Calculated with LDA in GPAW, the electron affinity and minimum direct gap of 8 films with (0001) faces that contain oxygen are set out below. Each structure had first been relaxed with PBEsol.

| crystal | crystal structure | film | electron affinity (eV) | minimum direct gap (eV) |
|---|---|---|---|---|
| In2O3(0001) | – | 10 Å, In at the surface | 5.6 | 1.403 |
| Al5InO9(0001) | – | 13 Å, In at the surface | 2.8 | 2.026 |
| YIn3O6(0001) | – | 10 Å, Y at the surface | 2.3 | 2.055 |
| Al2O3(0001) | P3_121 | 5.5 Å | 3.7 | 3.601 |
| Al5GaO9(0001) | – | 13 Å, Ga at the surface | 2.6 | 4.018 |
| Ga2O3(0001) | R-3c | 4.5 Å | 4.1 | 2.440 |
| SiO2(0001) | P3_221 | 5.5 Å | 4.6 | 3.729 |
| GeO2(0001) | P3_121 | 9.5 Å | 5.1 | 3.566 |

There is no evident connection here between electron affinity and minimum direct gap. For the 3 crystals that contain aluminium, the electron affinity averages 3.0 eV. The remaining entries average 4.3 eV.